The following table gives shear modulus, formation energy and Poisson's ratio for 8 crystals of space group R3m. The values were obtained from PET-OMAD-S+D3(BJ) calculations performed with UPET 0.3.1.

```
crystal,shear modulus (GPa),formation energy (eV/atom),Poisson's ratio
Bi2Sb2Te2Se3S,25.3,-0.25,0.2685
Ga5As4P,39.0,-0.28,0.2734
Ga5In2P7,38.3,-0.29,0.2906
Al2AsP,38.4,-0.43,0.2921
ScAsTe2Se,35.1,-0.73,0.2562
ScSbSe3,25.9,-0.95,0.2489
Y2Al2Ga3N7,115.2,-0.97,0.2680
Y2Sc2AlN5,135.9,-1.88,0.2186
```

Of all entries, the formation energy is highest for Bi2Sb2Te2Se3S, at −0.25 eV/atom, and lowest for Y2Sc2AlN5, at −1.88 eV/atom. A higher Poisson's ratio is, for the most part, accompanied by a higher formation energy. The tendency does not hold for Al2AsP compared with Bi2Sb2Te2Se3S. Although the Poisson's ratio of Al2AsP is higher, 0.2921 as opposed to 0.2685, its formation energy of −0.43 eV/atom is lower than the −0.25 eV/atom of Bi2Sb2Te2Se3S. Bi2Sb2Te2Se3S and Y2Al2Ga3N7 have nearly the same Poisson's ratio (0.2685 and 0.2680) but clearly different values of formation energy (−0.25 eV/atom and −0.97 eV/atom).